For 9 crystals of four elements, we calculated the volume per atom, minimum optical phonon frequency and effective hole mass with PBEsol in the unnamed code, and the results are collected in the table below. The column of mean atomic masses follows from the composition alone and required no calculation.

| crystal | volume per atom (Å³) | mean atomic mass (u) | min. optical phonon at Γ (cm⁻¹) | hole mass (mₑ) |
|---|---|---|---|---|
| Zn6Te3Se2S (P3m1) | 24.6 | 80.42 | 27 | 0.24 |
| Ba2TaBiO6 (Fm-3m) | 15.7 | 76.06 | -143 | 0.35 |
| AuCSN (R3m) | 20.6 | 63.76 | -68 | 0.52 |
| LaAl2BiO6 (I-42m) | 10.7 | 49.78 | -123 | 1.21 |
| Zr2TiPb3O9 (Amm2) | 13.7 | 66.39 | -133 | 0.54 |
| SrLi2SnS4 (I-42m) | 21.6 | 43.56 | 96 | 0.78 |
| ZnAlAsS (R3m) | 21.1 | 49.84 | 69 | 0.27 |
| ZnCd3Se2S2 (Cmm2) | 24.8 | 78.08 | 46 | 0.23 |
| LiInSeS (I2_12_12_1) | 24.0 | 58.20 | 70 | 0.60 |

The effective hole mass ranges from 0.23 mₑ for ZnCd3Se2S2 to 1.21 mₑ for LaAl2BiO6. With few exceptions, the effective hole mass is smaller where the mean atomic mass is higher. One departure from this trend involves Zr2TiPb3O9 and ZnAlAsS: although the mean atomic mass of Zr2TiPb3O9 is higher (66.39 u versus 49.84 u), its effective hole mass, 0.54 mₑ, is larger than that of ZnAlAsS, 0.27 mₑ. In the phonon frequencies listed in the table, negative values denote imaginary frequencies, which indicate that the structure is not stable in this form.